## The density and volume per atom of crystals that contain carbon from calculation

Below are the density and volume per atom of 8 crystals that contain carbon. They were calculated, not measured. The method was rSCAN, and the program was VASP. The column of mean atomic mass was not calculated. It is derived from each formula.

```
crystal	structure	density (g/cm³)	volume per atom (Å³)	mean atomic mass (u)
HfC	rock salt	12.8	12.4	95.3
Hf3Ti2Nb2C7	Imm2	9.4	11.4	64.4
NbC	rock salt	7.6	11.4	52.5
Ta3Si5C8	P-4	6.9	11.7	48.7
MgGeSeC	Pmm2	4.3	18.1	47.0
MgScInC2	P-4m2	4.3	16.0	41.6
BaC2	I4/mmm	3.8	23.3	53.8
Na2PdC2	P-3m1	3.3	17.8	35.3
```

Where the density is higher, the volume per atom is mostly smaller. HfC and NbC go against this tendency. HfC has the higher density, 12.8 g/cm³ against 7.6 g/cm³. Yet its volume per atom is larger, 12.4 Å³ against 11.4 Å³. HfC has the larger volume per atom of the two. It is nevertheless the denser one. Its atoms are heavier on average: 95.3 u against 52.5 u for NbC. Density is mean atomic mass over volume per atom. The heavier atoms therefore explain the difference.